## Films with (110) faces: surface energy, electron affinity and ionisation energy

The surface energy, electron affinity and ionisation energy given here for 16 films with (110) faces are computed values. They come from PBEsol calculations carried out with the unnamed code.

| crystal | crystal structure | film | surface energy (J/m²) | electron affinity (eV) | ionisation energy (eV) |
|---|---|---|---|---|---|
| MgHgTe2(110) | I-42d | 13.7 Å | 0.26 | 4.1 | 5.36 |
| CdTe(110) | zinc blende | 16.1 Å | 0.27 | 4.1 | 5.24 |
| ZnBeTe2(110) | I-42d | 4.1 Å | 0.34 | 3.0 | 5.55 |
| LiCl(110) | rock salt | 19.7 Å | 0.37 | 1.5 | 6.68 |
| CdS(110) | zinc blende | 18.5 Å | 0.43 | 4.7 | 5.98 |
| BeTe(110) | zinc blende | 17.8 Å | 0.52 | 3.7 | 5.21 |
| InAs(110) | zinc blende | 6.5 Å | 0.59 | 4.6 | 4.92 |
| GaAlSb2(110) | I-42d | 17.4 Å | 0.61 | 4.1 | 4.65 |
| BaSe(110) | rock salt | 9.3 Å | 0.64 | 2.1 | 3.97 |
| In2PN(110) | Pmc2_1 | 16.6 Å | 0.67 | 4.8 | 5.20 |
| MgZnO2(110) | P4/mmm | 8.5 Å | 0.87 | 3.3 | 4.56 |
| Sr2SnO4(110) | Cmce | 5.2 Å | 1.09 | 2.3 | 4.51 |
| YTaO4(110) | C2/c | 4.7 Å | 1.11 | 1.9 | 6.39 |
| Ag2O3(110) | Fdd2 | 12.1 Å | 1.46 | 6.1 | 6.22 |
| NaPN2(110) | I-42d | 7.0 Å | 1.52 | 2.3 | 5.22 |
| HfO2(110) | Pca2_1 | 7.2 Å | 1.58 | 1.9 | 5.83 |

The data give no sign of a systematic connection between surface energy and electron affinity.